Density and volume per atom of crystals that contain antimony

These 14 crystals that contain antimony are listed with their density and volume per atom, which we calculated with PET-OMat-S in UPET 0.3.1. The formula alone gives the mean atomic mass. It does not depend on the calculations.

| crystal | structure | mean atomic mass (u) | density (g/cm³) | volume per atom (Å³) |
|---|---|---|---|---|
| K2AgSbCl6 | Fm-3m | 52.05 | 2.824 | 30.6 |
| CrMoSb4 | P2/m | 105.83 | 7.518 | 23.4 |
| K3Bi2SbO9 | P4/mmm | 53.40 | 5.921 | 15.0 |
| BSb | zinc blende | 66.28 | 6.003 | 18.3 |
| GaB3Sb4 | Pmm2 | 73.65 | 5.857 | 20.9 |
| NaSb | NiAs type | 72.38 | 4.081 | 29.4 |
| Al2In5Sb2As5 | R3m | 89.01 | 4.975 | 29.7 |
| TaCoSb | half-Heusler | 120.55 | 11.284 | 17.7 |
| Fe2SbBr | R-3m | 78.34 | 6.395 | 20.3 |
| AlGa2InSb4 | Cm | 96.04 | 5.044 | 31.6 |
| Ni4CuAgSb2 | Pm | 81.21 | 9.350 | 14.4 |
| AlIn7Sb2N6 | Pm | 72.39 | 5.971 | 20.1 |
| Al2In3Sb5 | I-4m2 | 100.72 | 4.939 | 33.9 |
| Pt6PbSb | P4/mmm | 187.43 | 17.948 | 17.3 |

Al2In3Sb5 has the largest volume per atom in the table, 33.9 Å³, while Ni4CuAgSb2 has the smallest, 14.4 Å³. On the whole, the crystals with a larger volume per atom are the ones with a lower density. Compare CrMoSb4 and K3Bi2SbO9. The volume per atom of CrMoSb4 is larger (23.4 Å³ against 15.0 Å³), but its density is higher (7.518 g/cm³ against 5.921 g/cm³). Why is CrMoSb4 denser than K3Bi2SbO9 when its atoms take up more room? Density is mean atomic mass over volume per atom. The mean atomic mass of CrMoSb4 is 105.83 u, against 53.40 u for K3Bi2SbO9, and that more than makes up for the larger volume. For the 4 crystals that contain indium, the mean volume per atom comes to 28.8 Å³. The others average 20.7 Å³.